Results for crystals that contain phosphorus: band gap, density and volume per atom

For 9 crystals that contain phosphorus, the band gap, density and volume per atom were computed with Quantum ESPRESSO using PBEsol. The values are collected in the table below. Only the mean atomic mass is independent of the calculations. It is obtained from the formula of each crystal.

```
crystal     structure  band gap (eV)  mean atomic mass (u)  density (g/cm³)  volume per atom (Å³)
PC2N           P222_1            0.0                    17            3.811                   7.5
GaB3Sb2P2        Cmm2            0.0                    51            5.106                  16.6
Mg3Cu3P4        P-43m            0.0                    39            3.701                  17.4
Al5GaP6         P-4m2            1.4                    33            2.652                  20.4
AlGa2InP4       I-42m            1.4                    51            3.941                  21.3
SrMg2P2         P-3m1            1.3                    40            2.898                  22.7
Al2In2As3P       Pmm2            0.8                    67            4.543                  24.6
Si3Pb3P8          P-6            0.0                    68            4.433                  25.5
Ga2InSb2P       I-4m2            0.0                    88            5.365                  27.3
```

Where the density is higher, the mean atomic mass is usually higher too. The tendency is not without exceptions. Thus PC2N has a higher density than SrMg2P2 (3.811 g/cm³ against 2.898 g/cm³), yet its mean atomic mass is lower: 17 u compared with 40 u. Although the atoms of SrMg2P2 are heavier on average than those of PC2N, SrMg2P2 has the lower density. Each atom takes up more room, 22.7 Å³ against 7.5 Å³. Density being mean atomic mass divided by volume per atom, this difference in volume decides the matter. Another departure concerns GaB3Sb2P2, whose density of 5.106 g/cm³ is higher than the 4.433 g/cm³ of Si3Pb3P8. Even so, the mean atomic mass of GaB3Sb2P2 (51 u) is lower than that of Si3Pb3P8 (68 u). Of the two, Si3Pb3P8 has both the heavier atoms and the lower density. The volume per atom resolves this: 25.5 Å³ for Si3Pb3P8, 16.6 Å³ for GaB3Sb2P2. With density defined as mass over volume per atom, the larger room per atom in Si3Pb3P8 accounts for the difference. Of the crystals listed, 3 contain indium. Their mean density is 4.616 g/cm³, against 3.767 g/cm³ for the remainder.